Here we collect the density of states near the Fermi level and Fermi velocity of 11 crystals that contain titanium. The values come from calculations with LDA, run in ABINIT. The geometries come from an earlier relaxation with PBEsol. The mean atomic mass comes from the chemical formula, not from the calculations.

```json
[
  {"crystal": "HfTiN2", "structure": "P4/mmm", "mean atomic mass (u)": 63.6, "DOS within 0.2 eV of the Fermi level (states/eV per atom)": 0.396, "mean Fermi velocity (×10⁵ m/s)": 7.58},
  {"crystal": "ZrTiN2", "structure": "P4/mmm", "mean atomic mass (u)": 41.8, "DOS within 0.2 eV of the Fermi level (states/eV per atom)": 0.406, "mean Fermi velocity (×10⁵ m/s)": 7.44},
  {"crystal": "HfTiNO", "structure": "R3m", "mean atomic mass (u)": 64.1, "DOS within 0.2 eV of the Fermi level (states/eV per atom)": 0.420, "mean Fermi velocity (×10⁵ m/s)": 5.48},
  {"crystal": "TiNbN2", "structure": "P4/mmm", "mean atomic mass (u)": 42.2, "DOS within 0.2 eV of the Fermi level (states/eV per atom)": 0.433, "mean Fermi velocity (×10⁵ m/s)": 8.36},
  {"crystal": "TiNbCN", "structure": "P3m1", "mean atomic mass (u)": 41.7, "DOS within 0.2 eV of the Fermi level (states/eV per atom)": 0.455, "mean Fermi velocity (×10⁵ m/s)": 3.25},
  {"crystal": "TiTaRuW", "structure": "F-43m", "mean atomic mass (u)": 128.4, "DOS within 0.2 eV of the Fermi level (states/eV per atom)": 0.548, "mean Fermi velocity (×10⁵ m/s)": 4.73},
  {"crystal": "TiCu", "structure": "P4/nmm", "mean atomic mass (u)": 55.7, "DOS within 0.2 eV of the Fermi level (states/eV per atom)": 0.600, "mean Fermi velocity (×10⁵ m/s)": 3.84},
  {"crystal": "TiVN2", "structure": "P-3m1", "mean atomic mass (u)": 31.7, "DOS within 0.2 eV of the Fermi level (states/eV per atom)": 0.791, "mean Fermi velocity (×10⁵ m/s)": 2.61},
  {"crystal": "TiBi", "structure": "NiAs type", "mean atomic mass (u)": 128.4, "DOS within 0.2 eV of the Fermi level (states/eV per atom)": 0.957, "mean Fermi velocity (×10⁵ m/s)": 2.19},
  {"crystal": "TiCrSiC", "structure": "R3m", "mean atomic mass (u)": 35.0, "DOS within 0.2 eV of the Fermi level (states/eV per atom)": 0.960, "mean Fermi velocity (×10⁵ m/s)": 2.33},
  {"crystal": "Ti2TaW", "structure": "Heusler", "mean atomic mass (u)": 115.1, "DOS within 0.2 eV of the Fermi level (states/eV per atom)": 1.766, "mean Fermi velocity (×10⁵ m/s)": 4.06}
]
```

In most cases, a higher density of states near the Fermi level comes with a lower Fermi velocity. Ti2TaW and TiVN2 go against this trend. Ti2TaW has the higher density of states near the Fermi level of the two, 1.766 states/eV per atom against 0.791 states/eV per atom. Yet its Fermi velocity is higher: 4.06 ×10⁵ m/s against 2.61 ×10⁵ m/s. The lowest Fermi velocity belongs to TiBi (2.19 ×10⁵ m/s). The highest belongs to TiNbN2 (8.36 ×10⁵ m/s).